Density, maximum zone-centre phonon frequency without LO shift and volume per atom across crystals that contain oxygen

For 12 crystals that contain oxygen, the table gives the density, maximum zone-centre phonon frequency without LO shift and volume per atom as calculated with SevenNet-l3i5 in SevenNet.

\begin{tabular}{lrrrr}
\hline
crystal & structure & density (g/cm³) & max. phonon at Γ, no LO shift (cm⁻¹) & volume per atom (Å³) \\
\hline
Mg2SiGeO6 & Cc & 3.5 & 977 & 11.75 \\
BaLaSn2O6 & R32 & 6.7 & 441 & 15.00 \\
ScPb2BiO6 & Amm2 & 8.3 & 586 & 15.37 \\
Sc2GaInO6 & P-6m2 & 5.0 & 677 & 12.38 \\
CaCuPbO4 & I4mm & 7.0 & 630 & 12.69 \\
Rb6ScAlO6 & Cm & 3.7 & 668 & 21.56 \\
HfMo3O8 & Immm & 6.7 & 756 & 12.34 \\
Sc2Zn3O6 & R3m & 4.6 & 646 & 12.59 \\
KScZr2O6 & P4/mmm & 4.3 & 814 & 14.03 \\
Rb3As5O9 & P31m & 3.4 & 803 & 22.04 \\
HfTi2NbO8 & Cmmm & 5.9 & 677 & 11.64 \\
FeRuBi2O6 & R3 & 8.7 & 529 & 12.78 \\
\hline
\end{tabular}

In most cases, the crystal with the higher density has the lower maximum zone-centre phonon frequency without LO shift. Compared with Sc2Zn3O6, HfMo3O8 has a higher density (6.7 g/cm³ against 4.6 g/cm³) but a higher maximum zone-centre phonon frequency without LO shift (756 cm⁻¹ against 646 cm⁻¹), contrary to the trend. Of all crystals listed, FeRuBi2O6 shows the highest density, at 8.7 g/cm³, while Rb3As5O9 shows the lowest, at 3.4 g/cm³.